# Computed band gap and formation energy for crystals that contain aluminium

For 11 crystals that contain aluminium, the band gap and formation energy given below were calculated with PBEsol in Quantum ESPRESSO.

| crystal | band gap (eV) | formation energy (eV/atom) |
|---|---|---|
| Al2PbC2 (P-3m1) | 0.00 | 0.3739 |
| Mn4Al3 (I4/mmm) | 0.00 | −0.2306 |
| Al3Rh (P-6m2) | 0.00 | −0.3864 |
| AlGa4P5 (R3m) | 1.44 | −0.4398 |
| Al5As3P2 (Cm) | 1.32 | −0.4891 |
| Al2CdTe2Se2 (P1) | 0.41 | −0.5345 |
| YAl3Ga2N6 (Cm) | 2.59 | −1.2082 |
| Al4GaN5 (R3m) | 2.83 | −1.2984 |
| NbAlO4 (Cmc2_1) | 3.15 | −2.6919 |
| Ca2NbAlO6 (P4/mmm) | 1.14 | −3.0223 |
| SrLaTiAlO6 (F-43m) | 2.91 | −3.3311 |

The band gap broadly decreases as the formation energy increases across the table. Compared with Ca2NbAlO6, YAl3Ga2N6 has a higher formation energy (−1.2082 eV/atom against −3.0223 eV/atom) but a larger band gap (2.59 eV against 1.14 eV), contrary to the trend. Averaged over the 3 crystals that contain oxygen, the formation energy is −3.0151 eV/atom, against −0.5266 eV/atom for the rest. The lowest formation energy, −3.3311 eV/atom, belongs to SrLaTiAlO6, and the highest, 0.3739 eV/atom, to Al2PbC2.